**Results for point defects in crystals that contain zirconium: change in volume per atom and distance to the site's neighbours**

Calculations with MACE-MPA-0 in MACE 0.3.16 gave the change in volume per atom and distance to the site's neighbours listed here for 9 point defects in crystals that contain zirconium.

| crystal | crystal structure | defect | change in volume (%) | mean distance to neighbours (Å) |
|---|---|---|---|---|
| ZrHfN2 | Pmma | 25% W | -2.1 | 2.2616 |
| Zr2HfTiN4 | R3m | 25% Ta | -1.7 | 2.2027 |
| ZrTa7C8 | P2/m | 6.25% N | -0.3 | 2.2821 |
| Zr5Ge3 | P6_3/mcm | 8.33% Ga | 0.2 | 2.9681 |
| Sc2ZrAs2Se2 | Pmmm | 25% Sn, +4.5% biaxial strain in the (010) plane | 0.9 | 2.9121 |
| ZrO2 | P4_2/nmc | 6.25% N | 1.0 | 2.1057 |
| ZrHfO4 | I-4m2 | 12.5% F | 1.2 | 2.2388 |
| Zr3O | R-3c | S-doped, cell of 32 atoms | 1.6 | 2.4657 |
| Zr2N | P4_2/mnm | S-doped, cell of 24 atoms | 3.7 | 2.4555 |

Across the table, the distance to the site's neighbours gave no clear indication of the change in volume per atom. At the top of the range in change in volume per atom stood S-doped Zr2N with 3.7 %, and at the bottom ZrHfN2 with 25% W with -2.1 %.